Table of band gaps for crystals that contain carbon

The data cover 9 crystals that contain carbon. Their band gaps were computed in VASP at the r2SCAN level. Before these calculations, all structures were relaxed with r2SCAN+D3(BJ). The mean atomic mass was taken from the formula, not from the calculations.

```
crystal           mean atomic mass (u)  band gap (eV)
LiC2N3 (Cmcm)                       12           4.41
SeCO (R3m)                          36           4.32
SnH9C3I (P2_1/m)                    21           4.31
CS2 (rutile)                        25           3.17
TeCO (R3m)                          52           3.09
AuC2N3 (Cmcm)                       44           2.52
Se2C (rutile)                       57           2.49
CuC2N3 (Cmcm)                       22           2.36
Hf2CS2 (I4/mmm)                     87           0.00
```

The mean atomic mass mostly falls as the band gap rises. Crystals with a larger band gap usually show a lower mean atomic mass. Against the trend, the mean atomic mass of TeCO is higher than that of CuC2N3, at 52 u against 22 u. This holds although the band gap of TeCO is larger, at 3.09 eV against 2.36 eV. LiC2N3 has the largest band gap, with 4.41 eV. Hf2CS2 has the smallest, with 0.00 eV.